Here are 9 point defects in crystals that contain chlorine with their gap between filled and empty levels and maximum atomic spin moment. Every value comes from a PBE+D3(BJ) calculation run in GPAW.

| crystal | crystal structure | defect | gap between filled and empty levels (eV) | max. spin moment of an atom (μB) |
|---|---|---|---|---|
| HfCl4 | P2/c | Cl vacancy (1-fold site), cell of 29 atoms | 0.63 | 0.33 |
| LiCl | Immm | Se-doped, +1.6% biaxial strain in the (110) plane, cell of 32 atoms | 0.22 | 0.33 |
| BiTeCl | P6_3mc | Bi interstitial, −1% biaxial strain in the (0001) plane, cell of 25 atoms | 0.00 | 0.18 |
| CdCl2 | R-3m | In-doped, cell of 36 atoms | 0.18 | 0.27 |
| ZrCl4 | P2/c | Cl vacancy (2-fold site), cell of 29 atoms | 0.35 | 0.32 |
| ZrPCl | P3m1 | O-doped, +2.4% biaxial strain in the (0001) plane, cell of 27 atoms | 0.00 | 0.06 |
| MgZnCl4 | C2/m | 25% Ga | 0.24 | 0.34 |
| ZrHfCl8 | P2 | Te-doped, cell of 30 atoms | 0.78 | 0.36 |
| SbI3Cl8 | P-1 | 8.33% Se | 0.19 | 0.16 |

- No crystal in the table exceeds the maximum atomic spin moment of Te-doped ZrHfCl8, at 0.36 μB, and none falls below that of O-doped ZrPCl, at 0.06 μB.
- Here gap between filled and empty levels and maximum atomic spin moment go hand in hand. Where the gap between filled and empty levels is larger, the maximum atomic spin moment is usually larger too.
- The Cl vacancy in HfCl4 and MgZnCl4 with 25% Ga go against this trend. The Cl vacancy in HfCl4 has the larger gap between filled and empty levels (0.63 eV against 0.24 eV), yet its maximum atomic spin moment is smaller, at 0.33 μB against 0.34 μB.